Calculated values: maximum shift of a host atom and defect formation energy of point defects in crystals that contain sulfur

For 14 point defects in crystals that contain sulfur, the table gives the maximum shift of a host atom and defect formation energy as calculated with PET-OMat-S+D3(BJ) in UPET 0.3.1.

```
crystal,crystal structure,defect,max. shift of a host atom (Å),defect formation energy (eV)
SnS2,CdI2 type,"Li interstitial, −1.2% biaxial strain in the (0001) plane, cell of 28 atoms",0.225,-1.9
ZrHfSe3S,P3m1,"Hf interstitial, +0.75% biaxial strain in the (0001) plane, cell of 25 atoms",2.671,-1.8
HfSeS,Pm,"Hf interstitial, cell of 25 atoms",0.191,-1.5
ZrS2,CdI2 type,"Cu interstitial, −4.5% biaxial strain in the (0001) plane, cell of 28 atoms",0.113,-0.3
WMoSe3S,P3m1,"W-on-Mo antisite, cell of 24 atoms",0.007,0.3
W3MoS8,P-6m2,"H interstitial, cell of 49 atoms",0.034,0.8
Ga4SeS3,P3m1,"Ga interstitial, cell of 33 atoms",0.304,1.2
Sn2Se3S,Pm,"Se interstitial, cell of 25 atoms",0.608,1.2
GaSBr,Pmmn,"Br interstitial, cell of 25 atoms",1.741,1.4
Sn4SeS7,Pm,"Sn-on-S antisite (site 5 of 7), cell of 24 atoms",0.667,1.6
Al2CS,R3m,"S vacancy, −2% biaxial strain in the (0001) plane, cell of 27 atoms",0.287,3.5
MgZn2S3,R3m,"S vacancy (next to 4 Zn), cell of 23 atoms",0.639,3.9
Mo4TeSe4S3,Pm,"Mo vacancy (next to 3 S, 1 Se and 2 Te), cell of 23 atoms",0.179,4.4
WMoS4,Pmma,"W vacancy, cell of 23 atoms",0.042,6.5
```

Across the table, the defect formation energy gives no clear indication of the maximum shift of a host atom. In the table, the largest maximum shift of a host atom belongs to the Hf interstitial in ZrHfSe3S (2.671 Å) and the smallest maximum shift of a host atom to the W-on-Mo antisite in WMoSe3S (0.007 Å). The mean maximum shift of a host atom is 0.066 Å for the 4 crystals that contain molybdenum and 0.745 Å for the others. The defects considered are neutral, and the pure elements serve as the reservoirs for exchanged atoms.